Computed mean nearest-neighbour distances for crystals of space group P4/mmm that contain platinum

The table below lists the mean nearest-neighbour distances of 6 crystals of space group P4/mmm that contain platinum, calculated with MS2 in VASP. Unlike the other columns, the mean atomic mass comes from the chemical formula, not from the calculations.

```json
[
  {"crystal": "Al3Ni2Pt", "mean nearest-neighbour distance (Å)": 2.5082, "mean atomic mass (u)": 65.57},
  {"crystal": "MnPt", "mean nearest-neighbour distance (Å)": 2.6909, "mean atomic mass (u)": 125.01},
  {"crystal": "ZnPt", "mean nearest-neighbour distance (Å)": 2.6533, "mean atomic mass (u)": 130.23},
  {"crystal": "PdPt", "mean nearest-neighbour distance (Å)": 2.7425, "mean atomic mass (u)": 150.75},
  {"crystal": "AgPt", "mean nearest-neighbour distance (Å)": 2.7473, "mean atomic mass (u)": 151.48},
  {"crystal": "Hg2Pt", "mean nearest-neighbour distance (Å)": 2.7785, "mean atomic mass (u)": 198.75}
]
```

Start with the extremes: the mean nearest-neighbour distance is largest for Hg2Pt, at 2.7785 Å, and smallest for Al3Ni2Pt, at 2.5082 Å. As a rule, the higher the mean atomic mass, the larger the mean nearest-neighbour distance, though not without exceptions. Not every pair follows this. For ZnPt and MnPt the mean atomic mass is 130.23 u and 125.01 u, and the mean nearest-neighbour distance is 2.6533 Å and 2.6909 Å, so ZnPt has the higher mean atomic mass but the smaller mean nearest-neighbour distance.